# Band gaps for crystals that contain gallium

The table below lists the band gaps of 8 crystals that contain gallium, calculated with HSE03 in VASP. All calculations use structures relaxed beforehand with PBE. Mean atomic masses were obtained from the formulas, not from the calculations. Some of these crystals exist only on paper, and calculations like these cannot tell which of them can be made.

```
crystal	structure	band gap (eV)	mean atomic mass (u)
Al3Ga3Sb5P	P3m1	0.00	77
AlGa2SbP2	P3m1	0.24	58
Ga5BAs6	Cm	0.94	67
Ga4As3P	R3m	1.13	67
Ga3In2P5	R3m	1.32	59
Ga2AsP	P3m1	1.35	61
ScGa2InO6	R3	3.90	40
ScAlGa2O6	R3	5.30	31
```

For band gap, the extremes are ScAlGa2O6 with 5.30 eV and Al3Ga3Sb5P with 0.00 eV. Where the band gap is larger, the mean atomic mass is in most cases lower. Compared with AlGa2SbP2, Ga4As3P has the larger band gap (1.13 eV against 0.24 eV), but its mean atomic mass, 67 u, is higher than the 58 u of AlGa2SbP2. The 5 crystals that contain phosphorus have a mean band gap of 0.81 eV, while the others average 3.38 eV.